The table below lists the band gap, surface energy, ionisation energy and electron affinity of 16 films with (110) faces, all calculated with PBEsol in VASP 6.6.1.

```
crystal,crystal structure,film,band gap (eV),surface energy (J/m²),ionisation energy (eV),electron affinity (eV)
Y2Si2O7(110),C2/m,16.1 Å,4.279,1.0,6.38,2.101
ZnBe3O4(110),Amm2,3.9 Å,3.465,1.3,6.57,3.100
YVO4(110),I4_1/amd,10.0 Å,2.729,0.8,7.56,4.830
BN(110),zinc blende,7.6 Å,2.353,3.2,6.62,4.268
Ta2O5(110),Cmmm,11.0 Å,2.338,0.7,6.55,4.209
HfSnO4(110),I4_1md,7.2 Å,2.299,1.4,7.78,5.480
MgS(110),rock salt,14.6 Å,1.765,1.0,5.08,3.315
LaSO(110),Cmce,10.7 Å,1.758,1.0,3.54,1.781
GaN(110),zinc blende,6.4 Å,1.642,1.9,5.85,4.205
NaAgO(110),I4/mmm,19.9 Å,1.391,0.3,3.98,2.590
NaAgCl2(110),P4/mmm,11.0 Å,1.364,0.2,5.06,3.696
BaLi4P2(110),I4_1/amd,6.6 Å,1.073,0.7,3.25,2.179
PbSe(110),rock salt,8.7 Å,1.018,0.4,4.76,3.739
Pb3SeS2(110),I4/mmm,11.9 Å,0.994,0.2,4.40,3.401
PtSnS4(110),Imma,7.6 Å,0.506,0.6,5.80,5.298
TiPtGe(110),half-Heusler,12.5 Å,0.167,2.2,4.36,4.195
```

The band gap ranges from 0.167 eV for TiPtGe(110) up to 4.279 eV for Y2Si2O7(110). On the whole, the band gap and the ionisation energy go up together: a larger band gap tends to come with a higher ionisation energy. The trend breaks for LaSO(110) and PtSnS4(110). LaSO(110) has a band gap of 1.758 eV and PtSnS4(110) one of 0.506 eV, yet the ionisation energy is 3.54 eV for LaSO(110) and 5.80 eV for PtSnS4(110), so lower for LaSO(110). The 7 crystals that contain oxygen have a mean band gap of 2.608 eV, the others one of 1.209 eV.